This table gives the band gaps of 15 crystals that contain nitrogen. The figures were calculated, using PBEsol within GPAW. Before these calculations, the structures were relaxed using PBE, which is not the method used for the values here. The column of mean atomic masses needs no calculation, since it comes straight from the formula. As a rule, PBEsol gives band gaps that are smaller than the measured ones.

| crystal | structure | band gap (eV) | mean atomic mass (u) |
|---|---|---|---|
| Hf2TiCN2 | P-3m1 | 0.00 | 74.15 |
| Si3Ge3N8 | P-6 | 2.99 | 29.59 |
| YScAl2N4 | Cmmm | 0.75 | 30.48 |
| AlGa2N3 | P3m1 | 2.24 | 34.74 |
| Si3Ge3N8 | Pm | 3.06 | 29.59 |
| Y3Al3In2N8 | Pm | 0.88 | 43.09 |
| TiMo3N4 | P-6m2 | 0.00 | 48.97 |
| Ga4AsN3 | Pmm2 | 0.00 | 49.48 |
| RbScCuN2 | P-4m2 | 0.00 | 44.40 |
| Ge3N4 | Fd-3m | 1.91 | 39.13 |
| Ge2SiN4 | I-42d | 2.36 | 32.77 |
| ScAl2N3 | Cm | 3.41 | 23.49 |
| VWCN | Pmm2 | 0.00 | 65.20 |
| SrSiN2 | P4/nmm | 0.00 | 35.93 |
| Sc3AlN4 | Cmmm | 0.20 | 27.23 |

The band gap and the mean atomic mass tend to move in opposite directions: a larger band gap mostly goes with a lower mean atomic mass. One case running against this is AlGa2N3, whose band gap (2.24 eV) exceeds that of Sc3AlN4 (0.20 eV) while its mean atomic mass (34.74 u) is higher than that of Sc3AlN4 (27.23 u).

Compare also Y3Al3In2N8 with SrSiN2. Of the two, Y3Al3In2N8 has the larger band gap, 0.88 eV as opposed to 0.00 eV, and yet the higher mean atomic mass, 43.09 u as opposed to 35.93 u. Averaged over the 4 crystals that contain germanium, the band gap is 2.58 eV. For the remaining crystals it is 0.68 eV.